The table lists the minimum direct gaps of 7 crystals that contain zinc, calculated with HSE06@PBE in GPAW. A separate method, r2SCAN, was used to relax the structures first. The formula alone fixes the mean atomic mass, so it is not a result of the calculations.

```
crystal,structure,mean atomic mass (u),minimum direct gap (eV)
Mg5ZnO6,P31m,24,4.72
Mg5ZnS6,C2/m,32,3.26
MgZnGa4O8,F-43m,35,4.75
MgZn4O5,P3m1,37,2.76
MgZn2SnO4,C2/m,42,2.24
Zn2SeS,Pmn2_1,60,2.63
Zn6Te5Se,P31m,92,1.94
```

- MgZnGa4O8 has the largest minimum direct gap in the table, 4.75 eV. Zn6Te5Se has the smallest minimum direct gap, 1.94 eV.
- As a tendency, the mean atomic mass is lower where the minimum direct gap is larger.
- Compare MgZnGa4O8 and Mg5ZnO6: MgZnGa4O8 has the larger minimum direct gap (4.75 eV, 4.72 eV), but the higher mean atomic mass (35 u, 24 u).